We ran LDA calculations in Quantum ESPRESSO on 7 crystals of space group Imm2, and what you see in the table are the resulting band gaps. The structures weren't relaxed again. They had been relaxed with PBE before. The mean atomic mass isn't something we calculated. It follows directly from the formula.

| crystal | mean atomic mass (u) | band gap (eV) |
|---|---|---|
| Si3Ge3N8 | 30 | 1.934 |
| TaNbWC3 | 82 | 0.000 |
| CoIrRuSi6 | 58 | 0.000 |
| Al2GaP3 | 36 | 1.508 |
| HfTaWC3 | 97 | 0.000 |
| Al2GaAs3 | 58 | 0.994 |
| Al2GaSb3 | 81 | 0.518 |

If we go down the group in the series Al2GaP3 1.508 eV, Al2GaAs3 0.994 eV, Al2GaSb3 0.518 eV, the band gap keeps falling. A crystal with a higher mean atomic mass here usually has a smaller band gap, though it isn't a strict rule. Against the trend, Al2GaSb3 has a higher mean atomic mass than CoIrRuSi6, 81 u against 58 u, and a band gap that is larger, 0.518 eV against 0.000 eV.